**Calculated Debye temperature, longitudinal speed of sound, maximum zone-centre phonon frequency without LO shift and formation energy of crystals that contain selenium**

The following table gives Debye temperature, longitudinal speed of sound, maximum zone-centre phonon frequency without LO shift and formation energy for 18 crystals that contain selenium. Each value is a calculated one. The method is PET-OMAD-S, and the program is UPET 0.3.1.

```
crystal                     elastic Debye temperature (K)  longitudinal speed of sound (km/s)  max. phonon at Γ, no LO shift (cm⁻¹)  formation energy (eV/atom)
LaGaSe3 (cubic perovskite)                         237.25                               4.100                                230.42                      -0.814
AlAgHg2Se4 (I-42m)                                 173.77                               3.351                                335.32                      -0.383
Li2TaNbSe6 (R-3)                                   282.94                               3.880                                315.18                      -0.755
Zn4Te3Se (P-43m)                                   229.03                               3.839                                190.34                      -0.456
SnPbTeSe (R3m)                                     162.30                               3.015                                119.95                      -0.404
In2Se3 (R-3c)                                      192.20                               3.771                                208.04                      -0.461
Hg5Se4S (R3m)                                      144.07                               2.941                                246.39                      -0.194
Hg4PbSe2S3 (I4mm)                                  180.24                               3.120                                274.71                      -0.140
CsAu4Se3 (P4/mmm)                                  117.28                               2.340                                159.21                      -0.057
Zn2HgTeSe2 (P3m1)                                  197.01                               3.492                                221.96                      -0.420
Te2Se7 (P1)                                        218.39                               3.198                                214.42                      -0.004
Mg2HgSe2S (Cmc2_1)                                 187.17                               3.752                                338.31                      -0.902
CdHg2SeS2 (Cmc2_1)                                 162.52                               3.287                                280.69                      -0.324
ZnHg7Te5Se3 (R3m)                                  137.26                               2.827                                180.62                      -0.178
PdSeS (Pca2_1)                                     226.96                               3.302                                368.68                      -0.301
Mg6Se5S (Cm)                                       226.33                               4.538                                335.60                      -1.250
CdAg2GeSe4 (I-42m)                                 179.59                               3.545                                258.68                      -0.255
Ge3Sn2Te4Se (Cm)                                   203.93                               3.245                                164.21                      -0.190
```

The longitudinal speed of sound is highest for Mg6Se5S, at 4.538 km/s. It is lowest for CsAu4Se3, at 2.340 km/s. The formation energy tends to fall as the longitudinal speed of sound rises. When the longitudinal speed of sound is higher, the formation energy is mostly lower. CdAg2GeSe4 and SnPbTeSe break the pattern. The longitudinal speed of sound is 3.545 km/s for CdAg2GeSe4 and 3.015 km/s for SnPbTeSe. The formation energy is -0.255 eV/atom for CdAg2GeSe4 and -0.404 eV/atom for SnPbTeSe, so that of CdAg2GeSe4 is higher.